**Calculated volume per atom and density of crystals with the hcp structure**

Calculations with PBEsol+rVV10 in Quantum ESPRESSO 7.5 give the volume per atom and density listed below for 6 crystals with the hcp structure.

| crystal | volume per atom (Å³) | density (g/cm³) |
|---|---|---|
| Co | 10.19 | 9.6 |
| V | 13.06 | 6.5 |
| Rh | 13.31 | 12.8 |
| Ir | 13.87 | 23.0 |
| Ag | 16.02 | 11.2 |
| In | 24.28 | 7.9 |

In this set of crystals, the density does not follow the volume per atom in any recognizable way. Dividing the mean atomic mass, in u, by the volume per atom, in Å³, and multiplying by 1.6605 yields the density in g/cm³. Of all crystals listed, Ir has the highest density (23.0 g/cm³), while V has the lowest (6.5 g/cm³).